# Point defects in crystals that contain tellurium: computed density of states near the Fermi level, change in volume per atom, substitution energy and distance to the site's neighbours

I calculated the density of states near the Fermi level, change in volume per atom, substitution energy and distance to the site's neighbours of 8 point defects in crystals that contain tellurium with r2SCAN+D3(BJ) in VASP. The results are in the table.

| crystal | crystal structure | defect | DOS within 0.4 eV of the Fermi level (states/eV per atom) | change in volume (%) | substitution energy (eV) | mean distance to neighbours (Å) |
|---|---|---|---|---|---|---|
| PtTe2 | CdI2 type | As-doped, cell of 27 atoms | 0.3 | -1.550 | 0.24 | 2.57 |
| TiPtTe2Se2 | P-3m1 | Rh-doped, cell of 24 atoms | 0.5 | -0.616 | -0.13 | 2.62 |
| HfTe2 | CdI2 type | Br-doped, cell of 27 atoms | 0.3 | -0.531 | -0.74 | 2.84 |
| ZrTe2 | CdI2 type | Hf-doped, cell of 27 atoms | 0.2 | -0.037 | 0.23 | 2.88 |
| Zr3Te2 | I4/mmm | I-doped, cell of 25 atoms | 0.6 | 0.411 | 0.41 | 3.00 |
| Hf4TeSe7 | P3m1 | I-doped, cell of 36 atoms | 0.2 | 1.046 | 0.60 | 2.98 |
| ZrHf2Te2Se4 | P3m1 | I-doped, cell of 36 atoms | 0.3 | 1.303 | 0.70 | 2.97 |
| ZrTiTeSe3 | Pm | Sn-doped, cell of 24 atoms | 0.2 | 2.793 | 2.90 | 2.76 |

Of the crystals in the table, Sn-doped ZrTiTeSe3 has the largest change in volume per atom, 2.793 %, and As-doped PtTe2 the smallest change in volume per atom, -1.550 %. As a tendency, a larger change in volume per atom goes with a higher substitution energy. Not every pair follows the tendency. Br-doped HfTe2 has a larger change in volume per atom than As-doped PtTe2 (-0.531 % against -1.550 %), yet its substitution energy of -0.74 eV is lower than the 0.24 eV of As-doped PtTe2.

These are neutral defects. The reference for the exchanged atoms is the pure elements.